# Crystals that contain scandium: minimum direct gaps

The values in the table are computed ones: the minimum direct gaps of 14 crystals that contain scandium, from PBEsol0 runs in VASP 6.6.1. We did not relax the structures with the same method. They had been relaxed with PBEsol before these calculations. The mean atomic mass is not a calculated property here. It is taken straight from the composition given by the formula.

```
crystal	mean atomic mass (u)	minimum direct gap (eV)
ScAlMgO4 (R3m)	22.9	6.70
ScGaB2N4 (P-42m)	24.0	4.58
YScAl2N4 (Pmm2)	30.5	2.68
YScBN3 (Imm2)	31.1	2.46
Sc2GaN3 (I4/mmm)	33.6	2.22
YScAlN3 (Imm2)	33.8	2.92
ScGa3O6 (R3)	35.0	5.92
Sc2ZnSnO6 (P-6m2)	37.0	2.51
ScGaCu2O4 (P-3m1)	38.2	4.34
ScInO3 (R3c)	41.6	5.11
ScInO3 (P6_3/mmc)	41.6	4.57
Y2ScGaN4 (P-42m)	43.6	2.35
YScInN3 (P3m1)	48.5	3.85
Y2ScBiO6 (R3)	52.8	4.87
```

The minimum direct gap does not follow the mean atomic mass in any clear way across these crystals.